Table: minimum direct gaps of crystals of space group P-3m1 that contain oxygen

Runs in VASP with PBE gave the minimum direct gaps of the 14 crystals of space group P-3m1 that contain oxygen listed in the table. Geometry: relaxed with PBEsol prior to the calculations recorded here. Mean atomic masses were taken from the formulas, not from the calculations.

| crystal | minimum direct gap (eV) | mean atomic mass (u) |
|---|---|---|
| ZrHf2O6 | 3.772 | 60.47 |
| ZrTiO4 | 3.520 | 33.85 |
| TiSnO4 | 2.494 | 38.43 |
| Ba3Hf2TiO9 | 2.828 | 64.06 |
| TiGeO4 | 2.908 | 30.75 |
| BaSr2Hf3O9 | 3.951 | 66.14 |
| Sc2O3 | 3.930 | 27.58 |
| BaSr2Ti3O9 | 2.098 | 40.01 |
| La2O3 | 3.974 | 65.16 |
| Mg2SiO4 | 4.797 | 20.10 |
| LaYO3 | 3.972 | 55.16 |
| Al2GaInO6 | 2.876 | 33.45 |
| SiCO4 | 1.967 | 17.35 |
| Ba3TiSn2O9 | 2.905 | 56.08 |

The minimum direct gap and the mean atomic mass did not follow each other in any clear way here. The largest minimum direct gap in the table was found for Mg2SiO4, at 4.797 eV. The smallest minimum direct gap was that of SiCO4, at 1.967 eV.